### Crystals with the bcc structure: lattice parameter a and density

For 7 crystals with the bcc structure, we calculated lattice parameter a and density with PET-OMAD-S in UPET. The results are in the table.

\begin{tabular}{lrr}
\hline
crystal & a (Å) & density (g/cm³) \\
\hline
Ru & 3.0160 & 12.235 \\
Lu & 3.7969 & 10.616 \\
In & 3.7245 & 7.380 \\
La & 4.0626 & 6.880 \\
Ti & 3.2079 & 4.816 \\
Y & 3.9662 & 4.732 \\
K & 5.2066 & 0.920 \\
\hline
\end{tabular}

A higher density tends to go with a smaller lattice parameter a. Lu and Ti break the trend. With 10.616 g/cm³, the density of Lu is higher than the 4.816 g/cm³ of Ti. The lattice parameter a of Lu is larger, though: 3.7969 Å against 3.2079 Å. In lattice parameter a, Ru sits at the bottom with 3.0160 Å. K sits at the top with 5.2066 Å.